**Density and mean nearest-neighbour distance of crystals that contain gallium**

The table that follows gathers 10 crystals that contain gallium together with their density and mean nearest-neighbour distance. The values are not measured but calculated, with PET-OMat-S as implemented in UPET 0.3.1.

<table>
<tr><th>crystal</th><th>density (g/cm³)</th><th>mean nearest-neighbour distance (Å)</th></tr>
<tr><td>CaGa2P2 (R-3m)</td><td>3.7</td><td>2.55</td></tr>
<tr><td>CaMgGaAgSe4 (I-4)</td><td>4.1</td><td>2.55</td></tr>
<tr><td>Ga5As2P3 (C2)</td><td>4.5</td><td>2.41</td></tr>
<tr><td>ScAl2Ga3N6 (P3m1)</td><td>4.6</td><td>1.95</td></tr>
<tr><td>AlGa4In3As8 (Pm)</td><td>5.0</td><td>2.52</td></tr>
<tr><td>Ga3SbAs2 (C222)</td><td>5.2</td><td>2.53</td></tr>
<tr><td>GaIn3Sb2As2 (Pmm2)</td><td>5.3</td><td>2.69</td></tr>
<tr><td>Ga2InSb2N (P3m1)</td><td>5.6</td><td>2.42</td></tr>
<tr><td>YGa3N4 (Pc)</td><td>5.6</td><td>1.99</td></tr>
<tr><td>ThGa2Ru2 (I4/mmm)</td><td>10.2</td><td>2.63</td></tr>
</table>

The highest density in the table belongs to ThGa2Ru2 and the lowest to CaGa2P2. The mean nearest-neighbour distance gives little indication of the density here. The two do not appear to be related in any clear way.